Table of formation energy and density of states near the Fermi level, crystals that contain iridium

All values below are calculated results, not measurements: formation energy and density of states near the Fermi level of 10 crystals that contain iridium, obtained with PBEsol using the unnamed code.

| crystal | structure | formation energy (eV/atom) | DOS within 0.2 eV of the Fermi level (states/eV per atom) |
|---|---|---|---|
| Al3RhIr2 | P4/mmm | -0.9849 | 0.23 |
| IrO2 | rutile | -0.8842 | 0.47 |
| Al5Co2NiIr2 | P2/m | -0.7419 | 0.41 |
| TaIr3 | P6_3/mmc | -0.6779 | 0.35 |
| TaIr | P4/mmm | -0.5878 | 0.72 |
| IrS2 | rutile | -0.2726 | 0.92 |
| AlCuIr | Imma | -0.1809 | 0.55 |
| AlInIr6 | P4/mmm | -0.0790 | 1.03 |
| IrSe2 | rutile | -0.0700 | 1.10 |
| CoIr2Ru | Cm | 0.0325 | 1.22 |

The highest formation energy in the table belongs to CoIr2Ru (0.0325 eV/atom), the lowest to Al3RhIr2 (-0.9849 eV/atom). Crystals with a higher density of states near the Fermi level tend to have a higher formation energy as well, though not without exceptions. The tendency breaks for IrO2 and TaIr3. Although the density of states near the Fermi level of IrO2 (0.47 states/eV per atom) is higher than that of TaIr3 (0.35 states/eV per atom), the formation energy of IrO2 (-0.8842 eV/atom) is lower than that of TaIr3 (-0.6779 eV/atom). For IrO2 -0.8842 eV/atom, IrS2 -0.2726 eV/atom, IrSe2 -0.0700 eV/atom, where one element moves down its group, each step gives a larger value of formation energy.